### Data set: crystals of space group R3m and their band gap and effective hole mass

The table lists 7 crystals of space group R3m together with their band gap and effective hole mass. All values were calculated with PBEsol in VASP.

| crystal | band gap (eV) | hole mass (mₑ) |
|---|---|---|
| Sc2B3N5 | 1.685 | 0.8 |
| NbAg3TeS3 | 1.410 | 0.6 |
| Al8Sb3AsP4 | 0.487 | 0.2 |
| Ga4InAsP4 | 0.820 | 0.2 |
| AlB3P2N2 | 0.606 | 0.4 |
| Mg4ZnCd3Te8 | 1.260 | 0.3 |
| Si3Ge11 | 0.339 | 0.1 |

There is a general trend between the effective hole mass and the band gap. It is not strict, but a larger effective hole mass mostly means a larger band gap. An exception to the trend: AlB3P2N2 has a larger effective hole mass than Ga4InAsP4 (0.4 mₑ against 0.2 mₑ), but a smaller band gap (0.606 eV against 0.820 eV). Of the crystals in the table, 3 contain phosphorus. Their average band gap is 0.638 eV. For the remaining crystals the average is 1.173 eV.